This table holds calculated values, not measured ones: the distance to the site's neighbours and change in volume per atom of 14 sulfur-doped crystals that contain antimony, obtained with PBEsol in VASP 6.6.1.

```json
[
  {"crystal": "B3Sb2P", "crystal structure": "P3m1", "defect": "S-doped, +1% biaxial strain in the (0001) plane, cell of 24 atoms", "mean distance to neighbours (Å)": 2.04, "change in volume (%)": -2.372},
  {"crystal": "SrCuSb", "crystal structure": "P6_3/mmc", "defect": "S-doped, cell of 24 atoms", "mean distance to neighbours (Å)": 2.44, "change in volume (%)": -2.119},
  {"crystal": "Al4SbAs2P", "crystal structure": "Pmm2", "defect": "S-doped, cell of 32 atoms", "mean distance to neighbours (Å)": 2.45, "change in volume (%)": -0.376},
  {"crystal": "Al4SbP3", "crystal structure": "R3m", "defect": "S-doped, cell of 32 atoms", "mean distance to neighbours (Å)": 2.46, "change in volume (%)": -0.321},
  {"crystal": "Al2SbP", "crystal structure": "P3m1", "defect": "S-doped, cell of 36 atoms", "mean distance to neighbours (Å)": 2.51, "change in volume (%)": 0.327},
  {"crystal": "AlGaSbP", "crystal structure": "R3m", "defect": "S-doped, cell of 28 atoms", "mean distance to neighbours (Å)": 2.51, "change in volume (%)": 0.401},
  {"crystal": "Ga6Sb2AsP3", "crystal structure": "Pm", "defect": "S-doped, cell of 24 atoms", "mean distance to neighbours (Å)": 2.51, "change in volume (%)": 1.037},
  {"crystal": "Cs3Sb2Cl9", "crystal structure": "P321", "defect": "S-doped, cell of 28 atoms", "mean distance to neighbours (Å)": 2.53, "change in volume (%)": -1.908},
  {"crystal": "PdSbSe", "crystal structure": "P2_13", "defect": "S-doped, cell of 24 atoms", "mean distance to neighbours (Å)": 2.55, "change in volume (%)": -0.797},
  {"crystal": "InAlSb2", "crystal structure": "R3m", "defect": "S-doped, cell of 28 atoms", "mean distance to neighbours (Å)": 2.58, "change in volume (%)": -1.406},
  {"crystal": "In2SbP", "crystal structure": "R3m", "defect": "S-doped, cell of 28 atoms", "mean distance to neighbours (Å)": 2.64, "change in volume (%)": -1.334},
  {"crystal": "In3SbP2", "crystal structure": "P3m1", "defect": "S-doped, +2% biaxial strain in the (0001) plane, cell of 24 atoms", "mean distance to neighbours (Å)": 2.67, "change in volume (%)": -1.198},
  {"crystal": "MgZrSb2", "crystal structure": "R-3m", "defect": "S-doped, cell of 28 atoms", "mean distance to neighbours (Å)": 2.73, "change in volume (%)": -2.275},
  {"crystal": "In2SbN", "crystal structure": "P-4m2", "defect": "S-doped, cell of 32 atoms", "mean distance to neighbours (Å)": 2.74, "change in volume (%)": 3.516}
]
```

Of all the crystals here, S-doped In2SbN has the largest change in volume per atom (3.516 %), while S-doped B3Sb2P has the smallest (-2.372 %). In this table I see no clear relation between the distance to the site's neighbours and the change in volume per atom. In distance to the site's neighbours, S-doped Ga6Sb2AsP3 and S-doped Cs3Sb2Cl9 are nearly twins (2.51 Å and 2.53 Å). In change in volume per atom they are not, with 1.037 % for S-doped Ga6Sb2AsP3 and -1.908 % for S-doped Cs3Sb2Cl9.